Comparing volume per atom and density among crystals that contain lanthanum

For 16 crystals that contain lanthanum, the volume per atom and density were computed with SevenNet-0. The program used was SevenNet. The table summarises the results. The mean atomic mass given in the table is not a result of the calculations. It follows directly from the chemical formula.

\begin{tabular}{lrrr}
\hline
crystal & mean atomic mass (u) & volume per atom (Å³) & density (g/cm³) \\
\hline
La3Fe4Ir4B6 (Fmm2) & 86.70 & 13.4 & 10.7 \\
LaAu2Si2 (I4/mmm) & 117.80 & 19.9 & 9.8 \\
LaRu2Ge2 (I4/mmm) & 97.26 & 19.2 & 8.4 \\
La3Fe4Ru4B6 (Fmm2) & 65.25 & 13.2 & 8.2 \\
LaPd2Si (R-3m) & 94.96 & 20.5 & 7.7 \\
La2WMoN6 (Pmm2) & 64.17 & 14.5 & 7.3 \\
LaIn3 (Cu3Au type) & 120.84 & 27.6 & 7.3 \\
SrLa3Bi2 (Immm) & 153.72 & 35.6 & 7.2 \\
La2Sb (I4/mmm) & 133.19 & 32.9 & 6.7 \\
RbLaSn2O6 (P4/mmm) & 55.78 & 14.0 & 6.6 \\
La2O3 (P-3m1) & 65.16 & 16.6 & 6.5 \\
LaTiO3 (cubic perovskite) & 46.95 & 12.4 & 6.3 \\
La6InCdC2 (P4/mmm) & 108.47 & 28.8 & 6.3 \\
LaAlO3 (R3) & 42.78 & 12.8 & 5.6 \\
La2B3C (Amm2) & 53.71 & 18.0 & 5.0 \\
LaFe3B4O12 (R32) & 27.08 & 10.6 & 4.3 \\
\hline
\end{tabular}

The volume per atom ranges from 10.6 Å³ for LaFe3B4O12 to 35.6 Å³ for SrLa3Bi2. In most cases, a crystal whose volume per atom is larger also has a mean atomic mass that is higher. The trend does not hold for La2B3C and La3Fe4Ir4B6. Although the volume per atom of La2B3C is larger (18.0 Å³ compared with 13.4 Å³), its mean atomic mass of 53.71 u is lower than the 86.70 u of La3Fe4Ir4B6. The 5 crystals that contain oxygen have a mean volume per atom of 13.3 Å³, while the others have a mean of 22.1 Å³.